We calculated surface energy and density of states near the Fermi level for 9 films with (010) faces with PBE in VASP, and the results are collected in the table below.

```
crystal         crystal structure    film  surface energy (J/m²)  DOS within 0.2 eV of the Fermi level (states/eV per atom)
W2Mo(010)                    Fmmm   4.5 Å                  2.956                                                       0.99
MnFe2(010)                   Cmmm   8.0 Å                  2.537                                                       1.24
HfTiN(010)                   Cmmm   3.8 Å                  2.460                                                       1.03
W2MoSi5Ge(010)                 Cm   6.9 Å                  2.111                                                       0.72
Al6CoIr5(010)                Cmmm  19.1 Å                  1.775                                                       0.28
MoSiGe(010)                  Cmmm  16.2 Å                  1.619                                                       0.32
W3SiGe5(010)                 Fmm2   7.1 Å                  1.551                                                       0.66
ZrTa2C3(010)                 Immm   6.8 Å                  1.469                                                       0.22
YGe(010)                     Cmcm  16.1 Å                  0.951                                                       0.58
```

Of all the crystals listed, MnFe2(010) has the highest density of states near the Fermi level (1.24 states/eV per atom) and ZrTa2C3(010) the lowest (0.22 states/eV per atom). In most cases a higher density of states near the Fermi level goes along with a higher surface energy. W3SiGe5(010) goes against this: its density of states near the Fermi level is higher than that of Al6CoIr5(010) (0.66 states/eV per atom against 0.28 states/eV per atom), yet its surface energy is lower (1.551 J/m² against 1.775 J/m²).